**Crystals that contain nitrogen: computed density of states near the Fermi level, volume per atom and density**

The density of states near the Fermi level, volume per atom and density of 13 crystals that contain nitrogen, calculated at the r2SCAN level with VASP 6.6.1, are listed in the table. Mean atomic masses were obtained from the formulae rather than from the calculations.

| crystal | DOS within 0.2 eV of the Fermi level (states/eV per atom) | volume per atom (Å³) | mean atomic mass (u) | density (g/cm³) |
|---|---|---|---|---|
| Si2N (rutile) | 0.255 | 22.21 | 23 | 1.7 |
| AlIn2As2N (Imm2) | 0.046 | 21.20 | 70 | 5.5 |
| NbNCl (Pmn2_1) | 0.346 | 20.31 | 47 | 3.9 |
| KAu2BN2 (I4/mmm) | 0.311 | 15.52 | 79 | 8.4 |
| AlInSb2N4 (P-4m2) | 0.324 | 15.52 | 55 | 5.9 |
| Zr3CN (R-3) | 0.696 | 14.98 | 60 | 6.6 |
| Ta3NbCN3 (Cm) | 0.270 | 13.25 | 86 | 10.8 |
| Mo2N (rutile) | 0.657 | 12.41 | 69 | 9.2 |
| Fe3PdN (Pm-3m) | 0.644 | 11.45 | 58 | 8.4 |
| Hf2TiCN2 (Imm2) | 0.305 | 11.21 | 74 | 11.0 |
| AlWN2 (P3m1) | 0.654 | 11.09 | 60 | 8.9 |
| Ti2Nb2CN3 (P4mm) | 0.405 | 10.32 | 42 | 6.7 |
| ZrV2N3 (I4/mmm) | 0.621 | 10.07 | 39 | 6.5 |

Among the crystals listed, Hf2TiCN2 exhibits the highest density, at 11.0 g/cm³, while Si2N exhibits the lowest, at 1.7 g/cm³. Crystals with a higher mean atomic mass tend to show a higher density as well. An exception is provided by AlIn2As2N and Fe3PdN: AlIn2As2N has the higher mean atomic mass (70 u against 58 u), yet its density is lower (5.5 g/cm³ against 8.4 g/cm³). More room per atom (21.20 Å³ against 11.45 Å³) explains why AlIn2As2N is less dense than Fe3PdN, in spite of the heavier atoms of AlIn2As2N. A similar exception is presented by KAu2BN2 and Mo2N. For KAu2BN2, a higher mean atomic mass was calculated (79 u, compared with 69 u for Mo2N), but the density obtained for KAu2BN2 (8.4 g/cm³) is lower than that of Mo2N, which amounts to 9.2 g/cm³. Although the atoms of KAu2BN2 are heavier than those of Mo2N, a lower density is obtained for KAu2BN2, because they take up more room (15.52 Å³ against 12.41 Å³ per atom).